**Crystals that contain scandium: calculated density and birefringence**

For 17 crystals that contain scandium, the density and birefringence were calculated with PBE, using VASP 6.6.1. The results are given in the following table.

| crystal | structure | density (g/cm³) | birefringence, extraordinary less ordinary index |
|---|---|---|---|
| KScPBr | R3m | 2.98 | -0.578 |
| ScBiSO2 | I4mm | 6.53 | -0.293 |
| ScAlO3 | R3m | 3.74 | -0.113 |
| ScBO3 | R-3c | 3.35 | -0.095 |
| LuY2ScO6 | R3 | 6.01 | -0.061 |
| YScAl2O6 | R32 | 4.69 | -0.060 |
| ScAlO3 | R-3 | 3.87 | -0.057 |
| NaScF4 | R-3m | 3.15 | -0.003 |
| MgSc2N2F2 | F-43m | 3.17 | 0.000 |
| ScP | zinc blende | 2.42 | 0.000 |
| Ba2ScNbO6 | Fm-3m | 5.93 | 0.000 |
| ScAl3N4 | Pm-3m | 4.02 | 0.000 |
| MgSc4ZnN4F4 | F-43m | 3.58 | 0.000 |
| Sc2CdO4 | spinel | 4.71 | 0.000 |
| ScPO4 | I-4 | 1.75 | 0.000 |
| ScAl5N6 | P31m | 3.26 | 0.044 |
| LaScAs2O8 | I-4m2 | 4.63 | 0.169 |

Of the crystals in the table, LaScAs2O8 had the highest birefringence, at 0.169, and KScPBr the lowest, at -0.578. The values in the table gave no indication that the density depended on the birefringence in a systematic way. Averaged over the 3 crystals that contain phosphorus, the birefringence was -0.193, compared with -0.033 for the remaining crystals.